### Table of estimated Vickers hardness and Poisson's ratio for crystals that contain boron

Listed below are 7 crystals that contain boron. Their estimated Vickers hardness and Poisson's ratio were calculated in SevenNet 0.13.0 with SevenNet-0+D3(BJ).

```
crystal,structure,estimated Vickers hardness (GPa),Poisson's ratio
B2PN,Cm,12.8,0.279
Al2GaB3N6,Cm,17.0,0.306
Ga2BP3,Pm,5.0,0.338
AlGa3B2P6,Pm,5.2,0.338
AlGaBP3,Pm,5.3,0.340
Al3GaB2P6,Pm,5.3,0.342
In6BSb7,R3,1.5,0.388
```

On the whole, the higher the estimated Vickers hardness, the lower the Poisson's ratio. An exception is Al3GaB2P6: its estimated Vickers hardness is higher than that of Ga2BP3 (5.3 GPa against 5.0 GPa), yet its Poisson's ratio is higher (0.342 against 0.338). Al2GaB3N6 tops the table in estimated Vickers hardness with 17.0 GPa, and In6BSb7 comes last with 1.5 GPa. Whether each of these crystals can be made is not shown by such calculations, and some are known only on paper.